Below are the mean nearest-neighbour distance, density of states at the Fermi level, density and net spin moment per atom for 6 crystals that contain manganese, calculated with PBEsol as implemented in the unnamed plane-wave code.

```
crystal,mean nearest-neighbour distance (Å),DOS at the Fermi level (states/eV per atom),density (g/cm³),net moment per atom (μB)
MnFe2Co (P4/mmm),2.412,1.059,8.650,1.846
Gd2MnCoPb2 (P-4m2),2.819,0.791,10.305,3.076
Sr2Mn2ZnSn3 (I4mm),2.835,0.605,5.699,0.748
Sr2Mn2ZnSb3 (I4mm),2.863,0.654,5.835,0.774
Sr2Mn2ZnPb3 (I4mm),2.902,0.814,7.357,0.821
Sr2Mn2ZnBi3 (I4mm),2.928,0.628,7.398,0.876
```

If the rows are arranged by net spin moment per atom, the density values fall into exactly the same sequence.